## Results for crystals that contain selenium: effective electron mass, density and volume per atom

The table lists the effective electron mass, density and volume per atom of 8 crystals that contain selenium, calculated with LDA in CP2K 2026.2. The calculations do not produce the mean atomic mass. It comes directly from the chemical formula.

```
crystal          mean atomic mass (u)  electron mass (mₑ)  density (g/cm³)  volume per atom (Å³)
Bi2TeSeS (R3m)                 131.32               0.123            7.776                 28.04
Zn4Pb4SeS7 (Cm)                 87.11               0.426            6.345                 22.80
GaInSe2 (P-6m2)                 85.62               0.074            5.462                 26.03
SnSeS (P1)                      76.58               0.283            5.504                 23.11
ZnGa2Se4 (I-4)                  74.39               0.121            5.390                 22.92
GaInSeS (R3m)                   73.89               0.103            5.058                 24.26
ZnSe (P6_422)                   72.18               0.067            6.081                 19.71
Mg6TeSe5 (P31m)                 55.69               0.170            3.425                 27.00
```

The volume per atom ranges from 19.71 Å³ for ZnSe to 28.04 Å³ for Bi2TeSeS. In this table, the density and the volume per atom show no clear relation. The density follows from the mean atomic mass over the volume per atom. For a mass in u and a volume in Å³, the factor 1.6605 converts the quotient to g/cm³. The 3 crystals that contain zinc have a mean volume per atom of 21.81 Å³, the others a mean of 25.69 Å³.